# Calculated electron affinity, minimum direct gap and ionisation energy of sheets that contain sulfur

The table lists electron affinity, minimum direct gap and ionisation energy for 7 sheets that contain sulfur, calculated with r2SCAN in VASP 6.6.1.

| crystal | electron affinity (eV) | minimum direct gap (eV) | ionisation energy (eV) |
|---|---|---|---|
| PdS2 | 4.4 | 1.863 | 5.7 |
| NbS2I2 | 4.0 | 1.820 | 5.8 |
| NbS2Br2 | 4.0 | 1.910 | 5.9 |
| NbS2Cl2 | 4.0 | 1.962 | 5.9 |
| Al6Se5S | 3.8 | 2.301 | 6.1 |
| Al4Se3S | 3.8 | 2.419 | 6.1 |
| GeSnS4 | 5.5 | 1.527 | 6.8 |

Values of minimum direct gap run from 1.527 eV (GeSnS4) up to 2.419 eV (Al4Se3S). Broadly, a crystal with a larger minimum direct gap has a smaller electron affinity. Compared with NbS2I2, PdS2 has a larger minimum direct gap (1.863 eV, 1.820 eV) and still a larger electron affinity (4.4 eV, 4.0 eV).